### The longitudinal speed of sound, Young's modulus and volume per atom of crystals of space group Cm that contain sulfur

Using LAMMPS and Stillinger-Weber, I worked out the longitudinal speed of sound, Young's modulus and volume per atom of 12 crystals of space group Cm that contain sulfur. The results are gathered in the table. I include the mean atomic mass for reference. It depends only on the formula.

```
crystal        longitudinal speed of sound (km/s)  Young's modulus (GPa)  volume per atom (Å³)  mean atomic mass (u)
Zn4CdSeS4                                    5.10                     83                  21.5                 58.11
Zn4TeSe2S                                    4.93                     89                  23.6                 72.39
Zn6Se5S                                      4.65                     78                  22.3                 68.27
Cd3TeSeS                                     4.00                     73                  28.6                 95.98
Zn5HgTe5S                                    3.95                     61                  27.6                 99.80
ZnCdHg4S6                                    3.90                     70                  24.1                 97.71
Zn3Hg5Se4S4                                  3.84                     68                  24.5                102.70
Zn2CdHg3Te3S3                                3.76                     64                  27.4                110.33
ZnHg3Se2S2                                   3.60                     63                  25.2                111.15
Cd3HgTe2SeS                                  3.54                     59                  29.9                113.01
ZnHg3Te2S2                                   3.42                     53                  27.6                123.31
Hg5Se2S3                                     3.37                     59                  26.3                125.71
```

The longitudinal speed of sound and the mean atomic mass largely move against each other: the higher the one, the lower the other, as a rule. Zn4TeSe2S and Zn6Se5S break the pattern. With 4.93 km/s, Zn4TeSe2S has the higher longitudinal speed of sound (against 4.65 km/s for Zn6Se5S), while its mean atomic mass of 72.39 u is higher than the 68.27 u of Zn6Se5S. Averaging the longitudinal speed of sound gives 3.67 km/s for the 8 crystals that contain mercury and 4.67 km/s for all the others.